# Crystals of space group Immm: Debye temperature, volume per atom and formation energy

MACE-MPA-0+D3(BJ) calculations in MACE 0.3.16 supplied the Debye temperature, volume per atom and formation energy of the 12 crystals of space group Immm in the following table.

| crystal | elastic Debye temperature (K) | volume per atom (Å³) | formation energy (eV/atom) |
|---|---|---|---|
| SrCd2O3 | 329.91 | 14.996 | −1.74 |
| SiSn3O8 | 558.05 | 11.188 | −2.10 |
| Ba3SrO8 | 323.62 | 16.497 | −2.14 |
| HfSi2SnO8 | 681.86 | 10.052 | −2.74 |
| BaSr4O5 | 404.79 | 17.946 | −2.92 |
| Mg2SnTe3 | 238.32 | 27.284 | −0.64 |
| SrCa2O3 | 416.89 | 15.773 | −2.96 |
| SrZn2O3 | 458.47 | 12.526 | −2.04 |
| YSc2N3 | 776.27 | 12.387 | −1.99 |
| Mg2SnSe3 | 288.86 | 22.530 | −0.98 |
| Li2AgCl3 | 285.28 | 18.177 | −1.53 |
| Mg6SiSn2 | 326.81 | 23.370 | −0.16 |

YSc2N3 shows the highest Debye temperature in the table (776.27 K), Mg2SnTe3 the lowest (238.32 K). On the whole, the volume per atom is smaller where the Debye temperature is higher. An exception is Mg6SiSn2: its Debye temperature is higher than that of Li2AgCl3 (326.81 K against 285.28 K), yet its volume per atom is larger (23.370 Å³ against 18.177 Å³). Dividing the table by whether the crystals contain magnesium gives a mean Debye temperature of 284.66 K for the 3 that do and 470.57 K for those that do not. With nearly equal Debye temperature, 329.91 K for SrCd2O3 and 326.81 K for Mg6SiSn2, the two crystals differ clearly in volume per atom: 14.996 Å³ against 23.370 Å³.